Computed net spin moments per atom for crystals that contain silicon

For this table we took 9 crystals that contain silicon and ran PBEsol calculations in CP2K to get their net spin moments per atom. The geometries came from an earlier relaxation with r2SCAN. The mean atomic mass was simply worked out from each formula and was not part of the calculated results.

| crystal | structure | mean atomic mass (u) | net moment per atom (μB) |
|---|---|---|---|
| RuSi3O8 | Immm | 26 | 0.139 |
| NbIr2MoSi2 | Pmn2_1 | 105 | 0.097 |
| MnSiO3 | R-3 | 26 | 0.000 |
| CuSi2SnO6 | C2/c | 33 | 0.100 |
| Mn2SiGe | P2_1 | 53 | 0.962 |
| LuMn2Si2 | I4/mmm | 68 | 0.764 |
| ZrVSiC | R3m | 46 | 0.096 |
| CoNi2Ir3Si3 | P3m1 | 93 | 0.202 |
| TaIr2MoSi2 | Pmn2_1 | 120 | 0.000 |

We looked for a link between net spin moment per atom and mean atomic mass and, for these crystals, did not find a clear one. NbIr2MoSi2 had a net spin moment per atom of 0.097 μB and ZrVSiC one of 0.096 μB, nearly equal, yet the mean atomic mass of NbIr2MoSi2 was 105 u and that of ZrVSiC was 46 u.